# Maximum shift of a host atom and defect formation energy of selected point defects in crystals that contain selenium

For 12 point defects in crystals that contain selenium we give the maximum shift of a host atom and defect formation energy. All values were computed with PBE+D3(BJ) using GPAW 26.7.0.

| crystal | crystal structure | defect | max. shift of a host atom (Å) | defect formation energy (eV) |
|---|---|---|---|---|
| GaInSeS | P3m1 | Se vacancy (next to 3 Ga), cell of 31 atoms | 0.37 | 2.94 |
| Hf2TeSeS2 | P3m1 | S vacancy (site 2 of 4), cell of 35 atoms | 0.25 | 4.35 |
| NbSe2 | P6_3/mmc | H interstitial, cell of 25 atoms | 0.06 | -0.69 |
| GaSe | R3m | Se interstitial, cell of 29 atoms | 1.10 | 0.94 |
| HfSeS | P3m1 | S vacancy (site 2 of 3), cell of 35 atoms | 0.06 | 4.31 |
| WMoTeSe3 | P3m1 | Mo vacancy (next to 3 Se and 3 Te), cell of 35 atoms | 0.18 | 4.00 |
| Ga4Se3S | P3m1 | Se-on-S antisite, cell of 32 atoms | 0.04 | 0.27 |
| InSe | P-6m2 | H interstitial, −2% biaxial strain in the (0001) plane, cell of 33 atoms | 0.50 | 1.49 |
| HfTiSe2S2 | P2/m | Ti interstitial, cell of 25 atoms | 0.19 | -2.04 |
| WMoSe4 | P-6m2 | W vacancy, cell of 23 atoms | 0.05 | 4.84 |
| NbMoSe2S2 | P-6m2 | Nb-on-Mo antisite, cell of 24 atoms | 0.03 | -0.33 |
| Ta3NbSe8 | P-6m2 | Ta vacancy (site 2 of 2), cell of 35 atoms | 0.09 | 4.33 |

The maximum shift of a host atom does not follow the defect formation energy in any evident way in these data. The defects are neutral, and their energies are for atoms exchanged with the pure elements.